Computed layer spacing, mean nearest-neighbour distance and interlayer binding energy for a set of sheets that contain sulfur

Calculated values (PET-OMat-S+D3(BJ), UPET 0.3.1) of the layer spacing, mean nearest-neighbour distance and interlayer binding energy for 11 sheets that contain sulfur follow.

| crystal | form | layer spacing (Å) | mean nearest-neighbour distance (Å) | binding energy of the two layers (J/m²) |
|---|---|---|---|---|
| Bi2S3 | parallel, S over S | 10.1281 | 2.777 | 0.1771 |
| In2SeS | turned 180°, Se over S | 8.9149 | 2.600 | 0.1853 |
| GaInSeS | parallel, Se over S | 8.6749 | 2.510 | 0.1895 |
| GaInTeS | turned 180°, S over a hollow | 8.0817 | 2.604 | 0.3031 |
| GaInS2 | parallel, S over Ga | 7.9118 | 2.447 | 0.2842 |
| MoS2 | parallel, S over S | 6.5828 | 2.399 | 0.3504 |
| WSeS | parallel, Se over W | 6.3015 | 2.454 | 0.5342 |
| ZrS2 | turned 180°, S over S | 6.2830 | 2.559 | 0.2531 |
| WS2 | parallel, S over W | 6.1498 | 2.409 | 0.4947 |
| GeSeS | turned 180°, S over S | 5.9916 | 2.479 | 0.3216 |
| SnSeS | turned 180°, Se over Se | 5.9783 | 2.642 | 0.3245 |

Crystals with a larger layer spacing mostly have a lower interlayer binding energy. WSeS and GeSeS do not fit. The layer spacing is larger for WSeS (6.3015 Å against 5.9916 Å), while the interlayer binding energy of WSeS is higher (0.5342 J/m² against 0.3216 J/m²).